The calculations used r2SCAN as implemented in VASP. They were carried out for 10 crystals of the CsCl type. The table gives the resulting density of states near the Fermi level and maximum atomic spin moment. Each crystal structure was first relaxed with PBEsol. The present values were calculated afterwards. Mean atomic masses come from the formulas alone. No calculation was needed for them.

```
crystal  mean atomic mass (u)  DOS within 0.2 eV of the Fermi level (states/eV per atom)  max. spin moment of an atom (μB)
MnPd                       81                                                      0.495                               4.1
GdCd                      135                                                      0.609                               7.0
TiCu                       56                                                      0.539                               0.7
CoNi                       59                                                      1.155                               1.9
CoPt                      127                                                      0.790                               2.2
ZrCu                       77                                                      1.362                               0.0
GdZn                      111                                                      0.627                               7.0
FeRh                       79                                                      0.768                               3.4
TiCo                       53                                                      0.611                               1.3
CoPd                       83                                                      0.763                               2.2
```

Where the mean atomic mass is higher, the maximum atomic spin moment is mostly larger too. CoPt does not fit this pattern when set beside MnPd. Its mean atomic mass is higher, 127 u against 81 u. Its maximum atomic spin moment is smaller, 2.2 μB against 4.1 μB.